Density of states near the Fermi level and Fermi velocity for a set of crystals that contain copper

The table below lists the density of states near the Fermi level and Fermi velocity of 15 crystals that contain copper, as calculated with PBEsol in FLEUR. All structures used here had been relaxed beforehand, with PBE.

\begin{tabular}{lrrr}
\hline
crystal & structure & DOS within 0.2 eV of the Fermi level (states/eV per atom) & mean Fermi velocity (×10⁵ m/s) \\
\hline
TiTaCu2 & Heusler & 1.20 & 1.94 \\
NiCuRu & Fmm2 & 1.45 & 2.57 \\
La2InCu & P4/mmm & 1.16 & 2.57 \\
NiCuRh & I4mm & 1.34 & 2.64 \\
CuO & P4\_2/mmc & 0.55 & 3.00 \\
Co2NiCu & R-3m & 1.02 & 3.13 \\
Co2CuRu & P-6m2 & 0.98 & 3.16 \\
CoCu & Cmme & 0.85 & 3.58 \\
LaCu2 & P6/mmm & 0.64 & 5.22 \\
YCu & CsCl type & 0.60 & 5.72 \\
AlNiCuPt & F-43m & 0.51 & 6.33 \\
Al2CuRu & P4/mmm & 0.31 & 6.45 \\
AlNiCu2 & F-43m & 0.42 & 7.90 \\
Al2CuAg & R3m & 0.28 & 9.14 \\
ZnCu & Pmma & 0.26 & 11.63 \\
\hline
\end{tabular}

The density of states near the Fermi level and the Fermi velocity are seen to move in opposite directions in most cases, so that crystals with a higher density of states near the Fermi level tend to show a lower Fermi velocity. Exceptions do occur. For CoCu, a density of states near the Fermi level of 0.85 states/eV per atom is found together with a Fermi velocity of 3.58 ×10⁵ m/s, and for CuO, a density of states near the Fermi level of 0.55 states/eV per atom together with a Fermi velocity of 3.00 ×10⁵ m/s. Thus CoCu has the higher density of states near the Fermi level, but its Fermi velocity is higher. At one end of the range lies NiCuRu, whose density of states near the Fermi level of 1.45 states/eV per atom is the highest in the table. At the other end lies ZnCu, with 0.26 states/eV per atom. If the crystals that contain aluminium are taken separately, 4 in number, their mean density of states near the Fermi level is found to be 0.38 states/eV per atom, compared with 0.91 states/eV per atom for the remainder.